### Calculated work function and surface energy of films that contain silicon

We calculated the work function and surface energy of 9 films that contain silicon with LDA, using GPAW, and the results are listed below.

```json
[
  {"crystal": "TiSi(100)", "crystal structure": "Pnma", "film": "9.6 Å", "work function (eV)": 3.24, "surface energy (J/m²)": 2.73},
  {"crystal": "Mg2PtSi(10-10)", "crystal structure": "P6_3/mmc", "film": "7.4 Å", "work function (eV)": 3.83, "surface energy (J/m²)": 1.61},
  {"crystal": "CaHfSi2(010)", "crystal structure": "Amm2", "film": "4.0 Å", "work function (eV)": 3.84, "surface energy (J/m²)": 1.69},
  {"crystal": "SrAg2Si2(100)", "crystal structure": "I4/mmm", "film": "8.6 Å", "work function (eV)": 4.15, "surface energy (J/m²)": 1.19},
  {"crystal": "TiTaSi4(110)", "crystal structure": "F222", "film": "6.2 Å", "work function (eV)": 4.47, "surface energy (J/m²)": 2.83},
  {"crystal": "NiPtSi2(100)", "crystal structure": "Pmn2_1", "film": "5.2 Å", "work function (eV)": 4.94, "surface energy (J/m²)": 1.94},
  {"crystal": "PdPtSi2(100)", "crystal structure": "Pmn2_1", "film": "5.3 Å", "work function (eV)": 4.95, "surface energy (J/m²)": 1.74},
  {"crystal": "PtSi(010)", "crystal structure": "Pnma", "film": "5.4 Å", "work function (eV)": 5.05, "surface energy (J/m²)": 1.79},
  {"crystal": "CoNi2Si6(100)", "crystal structure": "Immm", "film": "5.6 Å", "work function (eV)": 5.10, "surface energy (J/m²)": 1.85}
]
```

We do not see any clear link between surface energy and work function for these crystals.